### Lattice parameter c, density and volume per atom for crystals of space group P6_3/mmc that contain carbon

The table lists the lattice parameter c, density and volume per atom of 6 crystals of space group P6_3/mmc that contain carbon. All values were calculated with WC in SIESTA.

```
crystal    c (Å)  density (g/cm³)  volume per atom (Å³)
Ti2SnC   13.6795              6.4                  14.7
Ti2InC   14.0980              6.2                  14.8
Ta2InC   14.4098             13.2                  15.4
Hf2InC   14.7409             11.6                  17.3
Zr2InC   14.9723              7.1                  18.1
Ti3AlC2  18.5764              4.3                  12.6
```

Of all entries, Zr2InC shows the largest volume per atom, 18.1 Å³. At the other end is Ti3AlC2, with 12.6 Å³. In most cases, where the density is higher, the volume per atom is larger. Compare Ta2InC and Zr2InC. Ta2InC has the higher density, 13.2 g/cm³ against 7.1 g/cm³. Its volume per atom, 15.4 Å³, is still smaller than the 18.1 Å³ of Zr2InC. Rule used here: density = mean atomic mass / volume per atom. Units are u and Å³. The factor 1.6605 converts the result to g/cm³. Split the table by whether the crystals contain titanium. The 3 that do have a mean volume per atom of 14.0 Å³. The others have 16.9 Å³. Only one element is swapped, moving down its group. The volume per atom shows no steady trend: Ti2InC 14.8 Å³, Zr2InC 18.1 Å³, Hf2InC 17.3 Å³.